Ran 10 sheets that contain bromine in GPAW 26.7.0 with PBEsol. The table lists the resulting electron affinity, minimum direct gap and in-plane Young's modulus.

| crystal | electron affinity (eV) | minimum direct gap (eV) | in-plane Young's modulus (N/m) |
|---|---|---|---|
| ZnSiBr6 | 4.355 | 2.4 | 24.8 |
| AgSbBr4 | 4.584 | 1.3 | 11.4 |
| AgBr | 4.585 | 1.8 | 9.9 |
| BiBrO | 4.806 | 3.0 | 87.3 |
| YBrO | 2.535 | 4.7 | 111.7 |
| ZnCdBr4 | 3.636 | 3.4 | 30.3 |
| CuBr | 3.651 | 1.6 | 26.0 |
| Mg2Br3Cl | 3.187 | 3.5 | 28.4 |
| CdBr2 | 3.844 | 3.3 | 25.6 |
| ZnGeBr6 | 5.361 | 1.5 | 22.4 |

The in-plane Young's modulus of YBrO is the highest here, 111.7 N/m. That of AgBr is the lowest, 9.9 N/m. Trend: larger minimum direct gap, higher in-plane Young's modulus. It holds for most rows, not all. ZnSiBr6 and CuBr go against this. Minimum direct gap: 2.4 eV for ZnSiBr6, 1.6 eV for CuBr. In-plane Young's modulus: 24.8 N/m for ZnSiBr6, 26.0 N/m for CuBr. So ZnSiBr6 has the larger minimum direct gap but the lower in-plane Young's modulus.